## Longitudinal speed of sound, bulk modulus and Young's modulus across crystals that contain silver

The rows hold 10 crystals that contain silver. Their longitudinal speed of sound, bulk modulus and Young's modulus are calculated values, obtained with PBEsol in the unnamed plane-wave code. Unlike the other values, mean atomic mass is taken directly from the formula.

| crystal | mean atomic mass (u) | longitudinal speed of sound (km/s) | bulk modulus (GPa) | Young's modulus (GPa) |
|---|---|---|---|---|
| NbAg4 (I4/m) | 104.88 | 4.30 | 142.55 | 103 |
| Zn2AlAgO4 (I-42m) | 41.20 | 5.57 | 138.29 | 80 |
| InCu4Ag (F-43m) | 79.48 | 4.44 | 129.97 | 118 |
| Al3NiAg2 (P4/mmm) | 59.23 | 5.14 | 125.57 | 109 |
| Zr2Ti2CuAg (P4mm) | 74.93 | 5.03 | 119.56 | 117 |
| Zn2AlAgSO3 (Cm) | 43.21 | 5.35 | 112.44 | 78 |
| ZrAg (R-3m) | 99.55 | 3.95 | 104.45 | 63 |
| Ga2CuAgTe3Se (Pc) | 96.58 | 3.68 | 53.38 | 54 |
| Ag2SnTe2Se (Cmc2_1) | 111.44 | 3.23 | 46.79 | 34 |
| Ag2SnTe3 (Cmc2_1) | 119.54 | 3.17 | 44.44 | 35 |

Where the bulk modulus is higher, the Young's modulus is mostly higher too. Exceptions exist. Take Zn2AlAgO4: its bulk modulus, 138.29 GPa, is higher than that of Zr2Ti2CuAg, 119.56 GPa. Yet its Young's modulus, 80 GPa, is lower than that of Zr2Ti2CuAg, 117 GPa. NbAg4 and InCu4Ag likewise go against the tendency. With 142.55 GPa, NbAg4 has the higher bulk modulus of the two. InCu4Ag has 129.97 GPa. Yet the Young's modulus of NbAg4, 103 GPa, is lower than that of InCu4Ag, 118 GPa. Of the crystals, 3 contain tellurium. Their mean Young's modulus is 41 GPa, against 95 GPa for the others.